For 21 crystals of space group C2/m, the table gives the net spin moment per atom and density of states near the Fermi level. The values come from calculations with PBE, carried out in GPAW.

```
crystal     net moment per atom (μB)  DOS within 0.2 eV of the Fermi level (states/eV per atom)
NiCu                           0.105                                                       1.08
Hf4CoCu                        0.118                                                       0.77
AlCo                           0.150                                                       0.69
Ba2TiRuO6                      0.196                                                       0.28
Sr2ZrRuO6                      0.200                                                       0.27
NbMnGe4                        0.242                                                       0.46
CoRu                           0.511                                                       1.29
Ni3Pd2                         0.549                                                       1.59
Ni4Pt3                         0.562                                                       1.54
CoNi3Pt2                       0.764                                                       1.28
Co2Cu                          1.069                                                       0.86
MnCoNi6                        1.092                                                       1.30
Co2Ir                          1.166                                                       1.42
VCr2Te4                        1.282                                                       0.53
Co2Pd                          1.290                                                       1.07
Co2Rh                          1.377                                                       1.36
Fe4NiPtIr2                     1.449                                                       1.05
Fe4Ni3                         1.730                                                       1.03
Fe4Co2NiPt                     1.849                                                       0.87
MnFe2Co                        2.034                                                       1.02
Fe3Co2                         2.269                                                       0.63
```

The net spin moment per atom ranges from 0.105 μB for NiCu to 2.269 μB for Fe3Co2. The net spin moment per atom and the density of states near the Fermi level show no clear relation in this table.